**Elastic constant C11 and shear modulus of crystals that contain arsenic**

Ran 6 crystals that contain arsenic in VASP 6.6.1 with PBEsol+D3(BJ). The table lists the resulting elastic constant C11 and shear modulus.

```
crystal     structure  C11 (GPa)  shear modulus (GPa)
TlAs      zinc blende      66.92                   20
Sr3BiAs         Pm-3m      94.26                   23
In4SbAs3        P-43m      76.34                   23
Al4SbAs3        P-43m     103.35                   36
Ga4SbAs3        P-43m     108.11                   40
GaAs      zinc blende     114.88                   44
```

GaAs has the highest shear modulus in the table, 44 GPa. TlAs has the lowest, 20 GPa. Sorting by elastic constant C11 roughly sorts by shear modulus too. A higher elastic constant C11 mostly goes with a higher shear modulus. Group trend for shear modulus: Al4SbAs3 36 GPa, Ga4SbAs3 40 GPa, In4SbAs3 23 GPa. Not monotonic.